The table lists 11 crystals that contain silicon together with their band gaps, calculated with r2SCAN in VASP. Before these calculations, the structures were relaxed with LDA. The mean atomic mass given in the table is not a result of the calculations but follows directly from the chemical formula.

```json
[
  {"crystal": "ZrTa3Si4", "structure": "Pmm2", "mean atomic mass (u)": 93.3, "band gap (eV)": 0.0},
  {"crystal": "Si4GeSn5", "structure": "Imm2", "mean atomic mass (u)": 77.9, "band gap (eV)": 0.6},
  {"crystal": "CdSiAs2", "structure": "P3m1", "mean atomic mass (u)": 72.6, "band gap (eV)": 0.0},
  {"crystal": "MoSiGe", "structure": "Cm", "mean atomic mass (u)": 65.6, "band gap (eV)": 0.0},
  {"crystal": "NiPd3Si8", "structure": "Cmmm", "mean atomic mass (u)": 50.2, "band gap (eV)": 0.0},
  {"crystal": "ZrHfSiGeO8", "structure": "I-4m2", "mean atomic mass (u)": 41.5, "band gap (eV)": 5.6},
  {"crystal": "ZrHfSi2O8", "structure": "I-4m2", "mean atomic mass (u)": 37.8, "band gap (eV)": 5.5},
  {"crystal": "ZrSiO4", "structure": "Cmmm", "mean atomic mass (u)": 30.6, "band gap (eV)": 2.0},
  {"crystal": "ZrSiO4", "structure": "Pmmn", "mean atomic mass (u)": 30.6, "band gap (eV)": 3.2},
  {"crystal": "SiC", "structure": "P6_3mc", "mean atomic mass (u)": 20.0, "band gap (eV)": 2.6},
  {"crystal": "SiO2", "structure": "P6_222", "mean atomic mass (u)": 20.0, "band gap (eV)": 6.3}
]
```

The mean atomic mass and the band gap tend to move in opposite directions across the table. An exception is ZrHfSiGeO8 compared with SiC. Although ZrHfSiGeO8 has the higher mean atomic mass, 41.5 u against 20.0 u, its band gap of 5.6 eV is larger than the 2.6 eV of SiC. Averaged over the 5 crystals that contain oxygen, the band gap is 4.5 eV, compared with 0.5 eV for the others.